Here are the minimum optical phonon frequency and band gap of 8 crystals that contain tellurium, as obtained from PBEsol calculations with Quantum ESPRESSO 7.5.

| crystal | structure | min. optical phonon at Γ (cm⁻¹) | band gap (eV) |
|---|---|---|---|
| LiAuTe | P6_3/mmc | -70.32 | 0.0 |
| CdHg4Te5 | I-4m2 | 18.95 | 0.0 |
| Hg2TeSe | R3m | 19.22 | 0.0 |
| ZnPbTeSe | P3m1 | 19.95 | 0.5 |
| K5AgTe3 | P-62m | 20.52 | 1.2 |
| Li3SbTe3S | R3m | 27.66 | 0.2 |
| Mg2Zn2TeSe3 | R3m | 31.69 | 0.4 |
| Al2CuAsTe2 | I-4m2 | 52.76 | 0.8 |

There is a tendency for the band gap to be larger where the minimum optical phonon frequency is higher. The trend breaks for Li3SbTe3S and ZnPbTeSe. Although Li3SbTe3S has the higher minimum optical phonon frequency of the two (27.66 cm⁻¹ and 19.95 cm⁻¹), its band gap is smaller, at 0.2 eV against 0.5 eV. The comparison of Mg2Zn2TeSe3 with K5AgTe3 likewise goes against the trend. The minimum optical phonon frequency of Mg2Zn2TeSe3 is higher (31.69 cm⁻¹ vs. 20.52 cm⁻¹), yet the band gap of Mg2Zn2TeSe3 is smaller (0.4 eV vs. 1.2 eV). Negative entries in this table are imaginary frequencies written with a minus sign. Their presence shows that the structure is not stable as given.